**Exercise: formation energy, maximum zone-centre phonon frequency without LO shift, volume per atom and density for crystals of space group R32 that contain oxygen**

This exercise uses 9 crystals of space group R32 that contain oxygen. Their formation energy, maximum zone-centre phonon frequency without LO shift, volume per atom and density come from calculations with SevenNet-l3i5 in SevenNet 0.13.0.

```
crystal    formation energy (eV/atom)  max. phonon at Γ, no LO shift (cm⁻¹)  volume per atom (Å³)  density (g/cm³)
KLiBi2O6                      −1.0767                                 640.5                  14.2            6.538
HgSiO3                        −1.3720                                 774.9                  11.0            8.375
KLiTa2O6                      −2.6219                                 899.7                  12.4            6.745
SrTiAl2O6                     −2.7924                                 805.3                  10.3            4.604
BaZrAl2O6                     −2.8299                                 720.0                  11.1            5.640
SrZrAl2O6                     −2.9724                                 752.2                  10.5            5.220
SrHfAl2O6                     −2.9965                                 757.1                  10.4            6.673
SrSc2TiO6                     −3.0844                                 725.6                  12.9            4.130
BaSc2ZrO6                     −3.1541                                 698.0                  13.6            5.063
```

- Crystals with a higher maximum zone-centre phonon frequency without LO shift mostly have a smaller volume per atom.
- Not every pair follows the trend. Take KLiTa2O6 and SrZrAl2O6, with a maximum zone-centre phonon frequency without LO shift of 899.7 cm⁻¹ and 752.2 cm⁻¹. The volume per atom values are 12.4 Å³ and 10.5 Å³. So the volume per atom of KLiTa2O6 is larger, against the trend.
- Consider SrTiAl2O6 805.3 cm⁻¹, SrZrAl2O6 752.2 cm⁻¹, SrHfAl2O6 757.1 cm⁻¹. Only one element is replaced, each time by the next one down the group. The maximum zone-centre phonon frequency without LO shift neither rises nor falls all the way.
- Of all the crystals, KLiTa2O6 has the highest maximum zone-centre phonon frequency without LO shift. It is 899.7 cm⁻¹. At the other end stands KLiBi2O6, with 640.5 cm⁻¹.

These calculations do not show whether all of these crystals can be made. Some exist only on paper.